Results for crystals of space group C2/m: formation energy, mean nearest-neighbour distance, band gap and density

This table lists the formation energy, mean nearest-neighbour distance, band gap and density of 9 crystals of space group C2/m, calculated with LAK in VASP.

| crystal | formation energy (eV/atom) | mean nearest-neighbour distance (Å) | band gap (eV) | density (g/cm³) |
|---|---|---|---|---|
| Al3Cu | -0.046 | 2.695 | 0.000 | 4.0 |
| SiGeSn2 | 0.149 | 2.577 | 0.000 | 4.8 |
| Li5TaS5 | -1.370 | 2.456 | 1.331 | 3.0 |
| Pb2TeO5 | -1.339 | 2.022 | 2.074 | 7.2 |
| Sc2Sn2O7 | -2.705 | 1.981 | 3.562 | 4.5 |
| SiGeSn2O8 | -2.105 | 1.866 | 2.414 | 6.2 |
| W2SiGeO8 | -2.136 | 1.845 | 0.000 | 8.3 |
| Pb2SO5 | -1.715 | 1.795 | 3.563 | 6.9 |
| Mg2P2O7 | -2.850 | 1.620 | 6.362 | 3.2 |

On the whole, a larger band gap goes along with a smaller mean nearest-neighbour distance in this table. Compare Pb2TeO5 with W2SiGeO8. Although the band gap of Pb2TeO5 is larger (2.074 eV against 0.000 eV), its mean nearest-neighbour distance is larger, at 2.022 Å against 1.845 Å. For the 6 crystals that contain oxygen, the mean band gap comes to 2.996 eV. The remaining crystals average 0.444 eV.